GPAW 26.7.0 was used to compute the band gap and maximum zone-centre phonon frequency without LO shift of 8 crystals of space group P-3m1 that contain sulfur with PBEsol. The table collects the results. Measured band gaps are usually larger than those from PBEsol.

| crystal | band gap (eV) | max. phonon at Γ, no LO shift (cm⁻¹) |
|---|---|---|
| Hg3SeS2 | 0.00 | 215 |
| MnCdS2 | 0.00 | 260 |
| MnZnS2 | 0.00 | 275 |
| Sn3Se2S | 0.00 | 200 |
| CdPb2Te2S | 0.15 | 186 |
| NaIrS2 | 1.01 | 344 |
| LiIrS2 | 1.06 | 354 |
| KIrS2 | 1.20 | 345 |

- In most cases, the crystal with the higher maximum zone-centre phonon frequency without LO shift also has the larger band gap.
- Not every crystal fits. MnCdS2 has a higher maximum zone-centre phonon frequency without LO shift than CdPb2Te2S, 260 cm⁻¹ against 186 cm⁻¹. Yet its band gap is smaller, 0.00 eV against 0.15 eV.
- The maximum zone-centre phonon frequency without LO shift moves up and down in the series LiIrS2 354 cm⁻¹, NaIrS2 344 cm⁻¹, KIrS2 345 cm⁻¹, even though each step only replaces one element with the next one down the same group.